Calculated with LDA (VWN) in FLEUR MaX-R8.1: density of states near the Fermi level and Fermi velocity of 19 crystals of three elements. All crystals were relaxed with PBEsol first. Mean atomic mass is a property of the formula, not a result of these runs.

```
crystal,DOS within 0.2 eV of the Fermi level (states/eV per atom),mean atomic mass (u),mean Fermi velocity (×10⁵ m/s)
NaWO2 (R-3m),0.22,59.71,7.2
HfTaC2 (R-3m),0.28,95.87,7.4
NaMoO2 (R-3m),0.27,37.73,6.5
HgGeBi2 (P3m1),0.49,172.79,4.3
Li2PdSb (F-43m),0.31,60.52,8.1
TaNbC2 (P-6m2),0.81,74.47,3.6
FeRu2Sn (Heusler),0.78,94.17,3.1
CrMoN2 (Pmm2),0.61,43.99,3.6
ZrTaC2 (R-3m),0.29,74.05,7.2
LiY2Al (Heusler),0.88,52.93,2.3
LiIn2Ir (Heusler),0.37,107.20,8.9
VAgTe2 (R-3m),0.95,103.50,1.7
TiTaNb2 (P4mm),1.63,103.66,3.8
TiTaSi2 (P-6m2),0.43,71.25,6.4
FeCo2Pt (Pmm2),0.98,92.20,2.5
ZnAg2Ge (F-43m),0.39,88.44,8.4
Al2CoPt (P4/mmm),0.51,76.99,4.3
NiCuRu2 (Pmmm),1.16,81.09,3.4
Sn2CO (R-3m),0.39,66.36,6.1
```

Of all entries, TiTaNb2 shows the highest density of states near the Fermi level (1.63 states/eV per atom) and NaWO2 the lowest (0.22 states/eV per atom). Sorting by Fermi velocity brings out an inverse trend. A higher Fermi velocity generally means a lower density of states near the Fermi level. The tendency does not always hold. For ZnAg2Ge, the Fermi velocity is higher than for NaMoO2 (8.4 ×10⁵ m/s against 6.5 ×10⁵ m/s), and still its density of states near the Fermi level is higher (0.39 states/eV per atom against 0.27 states/eV per atom). The same break shows for LiIn2Ir against NaWO2. With the higher Fermi velocity, 8.9 ×10⁵ m/s against 7.2 ×10⁵ m/s, LiIn2Ir still has a density of states near the Fermi level that is higher, 0.37 states/eV per atom against 0.22 states/eV per atom. Mean density of states near the Fermi level: 0.29 states/eV per atom for the 3 crystals that contain oxygen, 0.68 states/eV per atom for the others.